## Calculated outward shift of the neighbours and maximum shift of a host atom for point defects in crystals that contain yttrium

What follows is a table of outward shift of the neighbours and maximum shift of a host atom for 12 point defects in crystals that contain yttrium, computed with PET-MAD-S 1.6 in UPET 0.3.1.

```
crystal	crystal structure	defect	mean outward shift of neighbours (Å)	max. shift of a host atom (Å)
YScInN3	P3m1	Sc-on-Y antisite, cell of 24 atoms	-0.064	0.07
YGa5Co	P4/mmm	Ga-on-Co antisite, cell of 28 atoms	0.118	0.12
YScAlN3	P3m1	Sc vacancy, cell of 23 atoms	0.112	0.15
YGa3	Cu3Au type	Ga vacancy, cell of 31 atoms	-0.051	0.09
Y3ScCu4	Im-3m	Y-on-Cu antisite, cell of 32 atoms	0.182	0.19
YGa2	P6/mmm	Ga-on-Y antisite, cell of 24 atoms	-0.002	0.01
YRh	CsCl type	Rh-on-Y antisite, cell of 32 atoms	-0.025	0.14
LaY3Al8	P-4m2	La-on-Y antisite (next to 12 Al, 2 La and 2 Y), cell of 24 atoms	0.025	0.04
YAg	CsCl type	Y-on-Ag antisite, cell of 32 atoms	0.127	0.15
YSc2N3	P2/m	N vacancy (site 3 of 4), cell of 23 atoms	0.073	0.14
YRu2Si2	I4/mmm	Si vacancy, cell of 24 atoms	-0.090	0.12
Sr2Y2P2C	P-6m2	C vacancy, cell of 27 atoms	0.125	0.14
```

The outward shift of the neighbours is largest for the Y-on-Cu antisite in Y3ScCu4 (0.182 Å) and smallest for the Si vacancy in YRu2Si2 (-0.090 Å). On the whole, the outward shift of the neighbours goes up with the maximum shift of a host atom: where the maximum shift of a host atom is larger, the outward shift of the neighbours is mostly larger too. An example that does not fit is the Si vacancy in YRu2Si2, whose maximum shift of a host atom of 0.12 Å is larger than the 0.01 Å of the Ga-on-Y antisite in YGa2, while its outward shift of the neighbours, at -0.090 Å, is smaller than the -0.002 Å of the Ga-on-Y antisite in YGa2.